This exercise uses 15 crystals that contain cadmium. Their density of states near the Fermi level and Fermi velocity come from calculations with LAK in VASP. Structure relaxation was done earlier, with PBEsol. The mean atomic mass is not a calculated result. It follows from the formula.

```
crystal   structure  DOS within 0.2 eV of the Fermi level (states/eV per atom)  mean atomic mass (u)  mean Fermi velocity (×10⁵ m/s)
NaCdO2         R-3m                                                       1.35                 41.85                             1.1
LiCdO2         R-3m                                                       1.10                 37.84                             2.0
CdAgO2         R-3m                                                       0.81                 63.07                             3.4
YCdSn2         Amm2                                                       0.53                109.68                             5.4
CdCuO2       P4/mmm                                                       0.53                 51.99                             3.7
CdSnAsN         R3m                                                       0.40                 80.01                             4.2
BaCdSn2        Amm2                                                       0.40                121.79                             6.5
ZnCdTe2      P4/mmm                                                       0.38                108.25                             4.9
CrCdTeS        P3m1                                                       0.38                 81.02                             3.7
CaCdSn2        Amm2                                                       0.37                 97.48                             7.1
SrCdSn2        Amm2                                                       0.35                109.36                             7.4
ZnCd2Pt      P4/mmm                                                       0.31                121.32                            10.5
CdTe      rock salt                                                       0.29                120.00                             5.2
Cd3Au    Cu3Au type                                                       0.26                133.55                            14.4
CdSnAsP         R3m                                                       0.16                 84.25                             3.3
```

The density of states near the Fermi level ranges from 0.16 states/eV per atom for CdSnAsP to 1.35 states/eV per atom for NaCdO2. The density of states near the Fermi level and the mean atomic mass mostly move in opposite ways. A crystal with a higher density of states near the Fermi level usually has a lower mean atomic mass.

Not every pair follows the trend. Take BaCdSn2 and CdSnAsP, with a density of states near the Fermi level of 0.40 states/eV per atom and 0.16 states/eV per atom. The mean atomic mass values are 121.79 u and 84.25 u. So the mean atomic mass of BaCdSn2 is higher, against the trend. Split the table in two. The 4 crystals that contain oxygen have a mean density of states near the Fermi level of 0.95 states/eV per atom. The rest have 0.35 states/eV per atom.